Density and band gap across a set of crystals that contain selenium

Calculated with PBEsol in VASP, the density and band gap of 14 crystals that contain selenium are collected in the table below.

```
crystal      structure  density (g/cm³)  band gap (eV)
CdHg3Te3Se      P4/mmm            9.342          0.000
Si3GeAs4SeO         P1            3.972          0.392
Zn3Se2            P4mm            4.374          1.336
Ba3Se2S           Immm            4.904          1.865
HfNb3Se5O3        Pmm2            6.446          0.000
CaY4CdSe8        F-43m            4.673          1.202
MgZnSe2         P4/mmm            5.322          0.000
Mg4Se3S             Cm            3.018          2.638
SnSeS               Cm            5.131          0.378
ZnCd3Te2Se2       Cmm2            5.736          0.476
RbNbSe3           Amm2            5.085          0.000
ZnPb3SeS3           Pm            6.083          0.724
NaLaSe2           R-3m            4.797          2.048
GeSn3Se8            C2            4.966          1.099
```

Crystals with a larger band gap mostly have a lower density. The tendency does not hold for Ba3Se2S and Si3GeAs4SeO. Of the two, Ba3Se2S has the larger band gap (1.865 eV against 0.392 eV), while its density is higher: 4.904 g/cm³ against 3.972 g/cm³. Of the entries, 3 contain cadmium, and their mean density is 6.584 g/cm³, compared with 4.918 g/cm³ for the remaining crystals.